Reading a table of crystals that contain sulfur: mean nearest-neighbour distance, band gap and density

The mean nearest-neighbour distance, band gap and density of 6 crystals that contain sulfur appear in the table that follows. They come from calculations with B1WC, carried out in VASP. We should add that the mean atomic mass comes from the formula of each crystal rather than from the calculations.

| crystal | mean nearest-neighbour distance (Å) | band gap (eV) | density (g/cm³) | mean atomic mass (u) |
|---|---|---|---|---|
| Mg3ZnTeSe2S (Amm2) | 2.511 | 1.8 | 3.70 | 56.99 |
| Sn2SeS3 (R-3m) | 2.579 | 1.6 | 4.82 | 68.76 |
| AlCuS2 (Pmn2_1) | 2.212 | 1.4 | 3.53 | 38.66 |
| Sr6Si2SO (C2/m) | 2.691 | 1.3 | 3.65 | 62.99 |
| Sn4TeSeS6 (R3m) | 2.598 | 1.1 | 4.94 | 72.81 |
| Sn2TeS3 (R-3m) | 2.621 | 0.8 | 5.05 | 76.87 |

The highest density in the table belongs to Sn2TeS3, at 5.05 g/cm³, and the lowest to AlCuS2, at 3.53 g/cm³. The density and the mean atomic mass broadly rise together: the crystals with a higher density are, for the most part, those with a higher mean atomic mass. This does not hold for every pair. Although the density of Mg3ZnTeSe2S (3.70 g/cm³) is higher than that of Sr6Si2SO (3.65 g/cm³), the mean atomic mass of Mg3ZnTeSe2S is lower: 56.99 u against 62.99 u.